For 16 point defects in crystals that contain oxygen, the maximum gap near the Fermi level and outward shift of the neighbours were calculated with PBE using the unnamed code, and the results are given below.

| crystal | crystal structure | defect | max. gap near the Fermi level (eV) | mean outward shift of neighbours (Å) |
|---|---|---|---|---|
| ScInO3 | P6_3/mmc | Sc-on-In antisite, cell of 30 atoms | 2.40 | 0.0 |
| MnAlO3 | P-1 | Al vacancy, cell of 29 atoms | 0.45 | 0.2 |
| Na2LiRh3O6 | C2/m | Rh-on-Na antisite, cell of 36 atoms | 0.35 | 0.0 |
| Zr2HfSiO8 | Cmmm | Zr-on-Hf antisite, cell of 48 atoms | 2.51 | 0.0 |
| InBO3 | R-3c | In vacancy, cell of 39 atoms | 2.68 | 0.1 |
| Mg2ZnCdO4 | Cm | Cd-on-Zn antisite (site 2 of 2), cell of 32 atoms | 1.17 | 0.1 |
| ScAlGa6O12 | P1 | O vacancy (site 3 of 12), cell of 39 atoms | 2.42 | -0.1 |
| Zr2HfTiO8 | Pm | O vacancy (site 4 of 8), cell of 23 atoms | 1.88 | 0.0 |
| Al3GaO6 | R3 | Ga-on-Al antisite (site 2 of 3), cell of 70 atoms | 4.48 | 0.1 |
| BaSrIn2O5 | Cc | Ba-on-Sr antisite, cell of 36 atoms | 1.05 | 0.1 |
| Mg3Zn2O5 | R-3m | Zn-on-Mg antisite (site 1 of 2), cell of 40 atoms | 2.27 | 0.0 |
| LaYNb2O8 | C2 | Nb vacancy (site 2 of 2), cell of 23 atoms | 3.11 | 0.3 |
| CrPb2O5 | C2/m | Pb vacancy (3-fold site), cell of 31 atoms | 1.23 | 0.5 |
| ZrSO | P4/nmm | Zr vacancy, cell of 47 atoms | 0.73 | 0.1 |
| ZrHfTi2O8 | I-4 | Ti vacancy (site 1 of 2), cell of 23 atoms | 2.50 | 0.2 |
| RbNaH2O2 | Pm | O vacancy (5-fold site), +1% biaxial strain in the (001) plane, cell of 35 atoms | 2.80 | -1.8 |

Sorting by maximum gap near the Fermi level gives no clear order in outward shift of the neighbours.